Calculated values of minimum direct gap, mean nearest-neighbour distance and density are reported here for 20 crystals of space group Fm-3m. They were obtained with SIESTA 5.4.2 at the AM05 level.

| crystal | minimum direct gap (eV) | mean nearest-neighbour distance (Å) | density (g/cm³) |
|---|---|---|---|
| NaPF6 | 7.17 | 1.7182 | 2.304 |
| NaSbF6 | 4.44 | 1.9731 | 2.874 |
| Ba2TaAlO6 | 3.56 | 2.1501 | 7.590 |
| K2PtI6 | 0.22 | 2.9759 | 4.830 |
| K2TaSbO6 | 1.95 | 2.1547 | 6.174 |
| Ca2TiSnO6 | 3.20 | 2.1090 | 4.600 |
| Ba2LaTaO6 | 3.40 | 2.2435 | 7.014 |
| NaNF6 | 1.56 | 1.6537 | 2.187 |
| Cs2SnBr6 | 1.18 | 2.9061 | 4.500 |
| NaLaZr2O6 | 2.57 | 2.2264 | 5.258 |
| K2InBiI6 | 0.33 | 3.3655 | 3.913 |
| Ba2TiSnO6 | 2.72 | 2.1674 | 6.618 |
| Cs2PtBr6 | 1.24 | 2.7656 | 5.211 |
| Mg2TaAlO6 | 1.69 | 2.0267 | 5.352 |
| NaAsF6 | 4.67 | 1.8384 | 2.613 |
| TaAlPb2O6 | 2.66 | 2.1097 | 9.853 |
| Cs2PtF6 | 2.74 | 2.2327 | 5.160 |
| RbLiTa2O6 | 2.06 | 2.1537 | 7.259 |
| Rb2TeCl6 | 2.68 | 2.8326 | 2.922 |
| Rb2SnCl6 | 2.30 | 2.7345 | 3.047 |

No clear relation between the density and the mean nearest-neighbour distance is apparent in this table. Replacing one element by the one below it in the same group raises the density at every step: NaNF6 2.187 g/cm³, NaPF6 2.304 g/cm³, NaAsF6 2.613 g/cm³, NaSbF6 2.874 g/cm³.

It should be borne in mind that these calculations give no indication of whether every crystal listed can be synthesised. Some are known only as hypothetical structures.